Calculated values (LAK, VASP 6.6.1) of the maximum atomic spin moment, density of states near the Fermi level and degree of spin polarisation near the Fermi level for 9 crystals of space group F-43m follow. All calculations use structures relaxed earlier with PBE. The mean atomic mass is not a calculated result. It follows from the formula.

| crystal | mean atomic mass (u) | max. spin moment of an atom (μB) | DOS within 0.2 eV of the Fermi level (states/eV per atom) | degree of spin polarisation (%) |
|---|---|---|---|---|
| FeCoNi2 | 58.04 | 3.093 | 1.004 | 75 |
| CoNi2Pd | 70.68 | 2.197 | 0.809 | 73 |
| ZrNbFe4 | 67.92 | 2.582 | 0.785 | 30 |
| BaSrCrBiSe6 | 95.98 | 2.989 | 0.717 | 12 |
| HfNbFe4 | 82.46 | 2.544 | 0.683 | 21 |
| BaSrCrBiO6 | 58.19 | 1.509 | 0.638 | 87 |
| CaTaFePbO6 | 58.01 | 2.007 | 0.604 | 43 |
| BaSrMgReO6 | 53.15 | 0.954 | 0.361 | 100 |
| TaRuGePbO6 | 65.78 | 0.824 | 0.291 | 98 |

On the whole, sorting by density of states near the Fermi level also sorts by maximum atomic spin moment, with some departures. CoNi2Pd goes against this: its density of states near the Fermi level is higher than that of BaSrCrBiSe6 (0.809 states/eV per atom against 0.717 states/eV per atom), yet its maximum atomic spin moment is smaller (2.197 μB against 2.989 μB). The mean maximum atomic spin moment is 1.323 μB among the 4 crystals that contain oxygen and 2.681 μB among the rest.